# Volume per atom and bulk modulus of crystals that contain selenium

This page lists the volume per atom and bulk modulus of 11 crystals that contain selenium. I calculated all values with PBE in the unnamed code.

```
crystal        structure  volume per atom (Å³)  bulk modulus (GPa)
CdHgTeSe             R3m                 33.26                38.5
Cd2TeSe              R3m                 32.92                39.0
MgPb4Te2Se3          R3m                 30.23                45.0
ZnPb2Te2Se         P-3m1                 29.61                45.5
Mg4TeSe3             R3m                 28.69                41.4
SnPb3Se2S2          Pmmm                 28.13                49.7
ZnHg3Se3S            R3m                 27.76                47.3
SiSe2              I-42d                 27.48                19.3
Zn3Cd3TeSe3S2       P31m                 26.27                49.7
Mg2PbSe2S          P-3m1                 22.79                58.4
Lu4Se3S            Pm-3m                 21.70                87.8
```

Volume per atom ranges from 21.70 Å³ for Lu4Se3S up to 33.26 Å³ for CdHgTeSe. I see a general tendency for a larger volume per atom to go with a lower bulk modulus. One case against the trend: for MgPb4Te2Se3 the volume per atom is 30.23 Å³ and the bulk modulus is 45.0 GPa, for SiSe2 the volume per atom is 27.48 Å³ and the bulk modulus is 19.3 GPa. The larger volume per atom here comes with the higher bulk modulus.

PBE usually gives volumes slightly larger than measured, and so densities slightly too low.